### A table of volume per atom and elastic constant C11 for crystals of space group I4_1/a that contain oxygen

For 6 crystals of space group I4_1/a that contain oxygen, we calculate the volume per atom and elastic constant C11 with r2SCAN, running the calculations in the unnamed code, and collect the results in the table below.

| crystal | volume per atom (Å³) | C11 (GPa) |
|---|---|---|
| HfGeO4 | 10.3 | 443.19 |
| ZrGeO4 | 10.5 | 420.77 |
| GeSnO4 | 10.3 | 403.87 |
| NbO2 | 11.8 | 396.31 |
| CaWO4 | 13.0 | 152.50 |
| BaWO4 | 16.8 | 99.08 |

The table shows an opposing tendency: a larger volume per atom usually goes with a lower elastic constant C11. Compare ZrGeO4 with GeSnO4. The volume per atom is larger for ZrGeO4, 10.5 Å³ against 10.3 Å³, and still the elastic constant C11 of ZrGeO4 is higher: 420.77 GPa against 403.87 GPa. Split the table in two: 3 crystals contain germanium and average a volume per atom of 10.4 Å³, and the remaining ones average 13.9 Å³.